# Point defects in crystals that contain iron: maximum atomic spin moment and distance to the site's neighbours

This covers 9 point defects in crystals that contain iron. For each one the table gives maximum atomic spin moment and distance to the site's neighbours, calculated with PBE in VASP.

```
crystal,crystal structure,defect,max. spin moment of an atom (μB),mean distance to neighbours (Å)
AlFeBi2O6,R3,"Pb-doped, cell of 30 atoms",3.95,2.568
Fe3O4,Fd-3m,"Ga-doped, cell of 28 atoms",3.91,1.898
FeI2,–,"14.3% Ga, sheet",3.34,2.853
FeCo2Si,Heusler,25% Ge,2.79,2.476
Fe3Ni2,P4/mmm,25% Pt,2.72,2.656
Ba2TaFeO6,P4/mmm,16.7% N,2.66,1.758
Fe,I4/mmm,"12.5% Ni, +3% biaxial strain in the (001) plane",2.61,2.654
MgFeB4,P6/mmm,"In-doped, cell of 24 atoms",2.28,2.572
LuFe2,cubic Laves,6.25% Cu,2.00,2.593
```

The largest maximum atomic spin moment in the table belongs to Pb-doped AlFeBi2O6 (3.95 μB). The smallest belongs to LuFe2 with 6.25% Cu (2.00 μB). I looked for a relation between maximum atomic spin moment and distance to the site's neighbours. In this table there isn't a clear one. The maximum atomic spin moment is almost equal for Pb-doped AlFeBi2O6 (3.95 μB) and Ga-doped Fe3O4 (3.91 μB). The distance to the site's neighbours is not. It is 2.568 Å for Pb-doped AlFeBi2O6 and 1.898 Å for Ga-doped Fe3O4. Of these crystals, 3 contain oxygen. Their mean maximum atomic spin moment is 3.51 μB, against 2.62 μB for the rest.